**Calculated mean nearest-neighbour distance and density for crystals of space group Cm**

This table covers 9 crystals of space group Cm. It gives their mean nearest-neighbour distance and density, calculated with PBE+D3(BJ). The program was VASP.

| crystal | mean nearest-neighbour distance (Å) | density (g/cm³) |
|---|---|---|
| Bi4TeSe3S2 | 2.8658 | 7.416 |
| Ga2Sb4Te3Se6 | 2.7686 | 6.280 |
| Ga3Sb3Te5Se4 | 2.7348 | 6.361 |
| NbW3Te3Se5 | 2.5901 | 9.081 |
| Hf2TiSnSe4S4 | 2.5235 | 5.896 |
| Mo2TeSe2S | 2.5198 | 7.005 |
| TaNb3TeS7 | 2.4825 | 5.709 |
| Mo3Se2S4 | 2.4248 | 5.831 |
| As3P | 2.4007 | 5.120 |

The highest density belongs to NbW3Te3Se5, at 9.081 g/cm³. The lowest density belongs to As3P, at 5.120 g/cm³. The density and the mean nearest-neighbour distance tend to rise together. A higher density usually comes with a larger mean nearest-neighbour distance. Not every pair fits. For NbW3Te3Se5 the density is 9.081 g/cm³ and the mean nearest-neighbour distance is 2.5901 Å. For Ga2Sb4Te3Se6 they are 6.280 g/cm³ and 2.7686 Å. The mean nearest-neighbour distance of NbW3Te3Se5 is smaller, although its density is higher. Split the table. The 6 crystals that contain tellurium average 6.975 g/cm³ in density. The others average 5.616 g/cm³.